### Calculated density, maximum zone-centre phonon frequency without LO shift and minimum direct gap for crystals of space group Pmc2_1

The following table gives the density, maximum zone-centre phonon frequency without LO shift and minimum direct gap for 10 crystals of space group Pmc2_1. The values are results of PBEsol calculations run in VASP 6.6.1.

```
crystal	density (g/cm³)	max. phonon at Γ, no LO shift (cm⁻¹)	minimum direct gap (eV)
NaHS	1.4	2571.33	3.03
TiSiO4	2.1	1147.05	3.74
LiHSe	2.7	2311.01	2.48
B2PN	3.2	956.07	0.84
AlBN2	3.4	1007.81	4.54
AlGaAsP	3.9	429.63	1.20
AgHS	4.7	2475.09	1.20
GaAlN2	4.7	713.47	2.98
GaAlSb2	4.9	318.15	0.44
Ga2PN	5.0	577.30	0.20
```

Of all crystals listed, Ga2PN shows the highest density (5.0 g/cm³). At the other end of the range stands NaHS, with 1.4 g/cm³. In general, the density is lower where the maximum zone-centre phonon frequency without LO shift is higher. The trend does not hold for all pairs. The maximum zone-centre phonon frequency without LO shift of AgHS is higher than that of B2PN (2475.09 cm⁻¹ against 956.07 cm⁻¹), but its density is higher (4.7 g/cm³ against 3.2 g/cm³). For the rest of the table the mean density is 2.9 g/cm³, whereas for the 4 crystals that contain gallium it is 4.6 g/cm³.